### Crystals that contain tungsten: Fermi velocity and density of states near the Fermi level

For 11 crystals that contain tungsten, the following table gives the Fermi velocity and density of states near the Fermi level as calculated with r2SCAN+SOC in the unnamed plane-wave code. The structures used here come from an earlier relaxation with r2SCAN. The mean atomic mass is fixed by the formula, so it is not a calculated result like the rest.

\begin{tabular}{lrrrr}
\hline
crystal & structure & mean Fermi velocity (×10⁵ m/s) & DOS within 0.2 eV of the Fermi level (states/eV per atom) & mean atomic mass (u) \\
\hline
WSiC2 & P3m1 & 4.909 & 0.2 & 59 \\
TiWCN & R3m & 6.258 & 0.3 & 64 \\
VWC2 & P-6m2 & 4.856 & 0.5 & 65 \\
VWN2 & Imm2 & 3.936 & 0.5 & 66 \\
WGeC2 & P3m1 & 5.474 & 0.2 & 70 \\
TaWC2 & P3m1 & 3.725 & 0.6 & 97 \\
NbAlRhW & P4mm & 2.959 & 0.7 & 102 \\
TaWAs2 & Pmm2 & 4.146 & 0.4 & 129 \\
Ru2W & I4/mmm & 4.182 & 1.2 & 129 \\
VW3 & Cmmm & 5.737 & 0.4 & 151 \\
Pt2WMo & Pmm2 & 3.917 & 0.6 & 167 \\
\hline
\end{tabular}

Of all the crystals in the table, TiWCN has the highest Fermi velocity at 6.258 ×10⁵ m/s, while NbAlRhW has the lowest Fermi velocity at 2.959 ×10⁵ m/s. As a rule of thumb, the density of states near the Fermi level tends to be lower where the Fermi velocity is higher. There are exceptions. Not every crystal fits, though. Ru2W has a higher Fermi velocity than TaWC2 (4.182 ×10⁵ m/s against 3.725 ×10⁵ m/s), yet a higher density of states near the Fermi level (1.2 states/eV per atom against 0.6 states/eV per atom). VWC2 is a further exception. Its Fermi velocity is higher than that of TaWAs2 (4.856 ×10⁵ m/s against 4.146 ×10⁵ m/s), yet its density of states near the Fermi level is higher than that of TaWAs2 (0.5 states/eV per atom against 0.4 states/eV per atom). TaWAs2 and Ru2W have nearly the same Fermi velocity (4.146 ×10⁵ m/s and 4.182 ×10⁵ m/s), but their density of states near the Fermi level differs clearly (0.4 states/eV per atom against 1.2 states/eV per atom). The mean Fermi velocity is 5.044 ×10⁵ m/s among the 5 crystals that contain carbon, compared with 4.146 ×10⁵ m/s among the rest.